Calculations with PET-OMat-S, carried out in UPET, yielded the Young's modulus, bulk modulus, maximum zone-centre phonon frequency without LO shift and Debye temperature of the 9 crystals of space group Immm shown in the table.

```
crystal,Young's modulus (GPa),bulk modulus (GPa),"max. phonon at Γ, no LO shift (cm⁻¹)",elastic Debye temperature (K)
InNi2Sb,14.6,104.2,144,99
NiAg2,87.4,114.0,185,242
Ag2Mo,99.3,136.7,171,246
Ni2W3,201.1,241.5,217,301
VCu2,150.1,160.5,263,382
AlCo2Ir,217.7,190.2,370,391
Y4InN5,242.8,148.7,547,540
HfTi2N3,365.4,255.4,569,629
V3CN2,368.8,293.6,699,782
```

The Young's modulus ranges from 14.6 GPa for InNi2Sb to 368.8 GPa for V3CN2. In most cases, the Debye temperature is higher where the Young's modulus is higher. One departure is seen for Ni2W3, whose Young's modulus of 201.1 GPa is higher than the 150.1 GPa of VCu2, while its Debye temperature of 301 K is lower than the 382 K of VCu2. Averaged over the 3 crystals that contain nitrogen, the Young's modulus is 325.7 GPa, compared with 128.4 GPa for the rest of the table.